Computed elastic constant C12, elastic constant C33, Poisson's ratio and band gap for crystals of space group P312

Calculated elastic constant C12, elastic constant C33, Poisson's ratio and band gap for 8 crystals of space group P312 follow. Method: r2SCAN, program: unnamed code.

```
crystal,C12 (GPa),C33 (GPa),Poisson's ratio,band gap (eV)
SrMnWO6,111.00,119.72,0.30,2.5
SrMnTeO6,105.86,126.16,0.29,2.3
SrMnSeO6,108.79,147.86,0.29,1.7
SrMnSO6,117.40,170.80,0.29,1.9
TiAl10W,83.90,247.40,0.23,0.0
NbAl10W,68.75,277.77,0.20,0.0
TaAl10W,68.51,283.56,0.20,0.0
Al10WMo,71.93,306.69,0.19,0.0
```

As a rule, the Poisson's ratio is higher in crystals whose band gap is larger. The series SrMnSO6 1.9 eV, SrMnSeO6 1.7 eV, SrMnTeO6 2.3 eV shows no steady trend in band gap. For the 4 crystals that contain oxygen, the mean band gap comes to 2.1 eV. The other crystals give 0.0 eV.